## Crystals that contain zinc: refractive index, density, band gap and static permittivity

Calculated with PBEsol in VASP, the refractive index, density, band gap and static permittivity of 16 crystals that contain zinc are set out below.

```
crystal            long-wavelength refractive index  density (g/cm³)  band gap (eV)  static relative permittivity
MgZnF4 (I4_1md)                                1.51             4.06            4.5                           6.5
Mg2ZnS3 (I-4m2)                                2.17             2.72            2.8                           7.4
MgZnO2 (Pc)                                    1.93             4.26            1.9                           7.5
Mg2Zn2SeS3 (Amm2)                              2.29             3.40            2.1                           8.1
ZnBe3O4 (Pm)                                   1.86             4.04            3.6                           8.2
MgZnSeS (Cc)                                   2.33             3.71            2.2                           8.2
MgZnHF3 (Cmcm)                                 1.62             3.80            4.8                           9.1
Zn2SeS (Pmc2_1)                                2.57             4.83            1.6                           9.5
MgZn3Se4 (P-4m2)                               2.58             4.78            1.5                           9.5
Zn2SeS (P6_3mc)                                2.58             4.83            1.4                           9.6
Zn2SeS (I-42d)                                 2.59             4.84            1.6                           9.7
ZnO2 (Pa-3)                                    2.06             5.58            2.2                          10.4
Zn3Al3As2PS3 (Cm)                              2.75             3.71            1.4                          10.4
Zn2BeTe3 (Imm2)                                2.91             5.59            1.9                          10.5
Zn2SiO4 (spinel)                               1.99             5.45            2.5                          11.9
Mg3ZnO4 (R-3m)                                 1.89             4.45            3.3                          12.8
```

The values of static permittivity span the interval between MgZnF4, with 6.5, and Mg3ZnO4, with 12.8. On the whole, a higher density goes with a higher static permittivity. The tendency does not hold for MgZnO2 and Zn3Al3As2PS3. Here the crystal with the higher density, MgZnO2 (4.26 g/cm³ against 3.71 g/cm³), has the lower static permittivity (7.5 against 10.4). Calculations with PBEsol generally underestimate band gaps relative to measurement.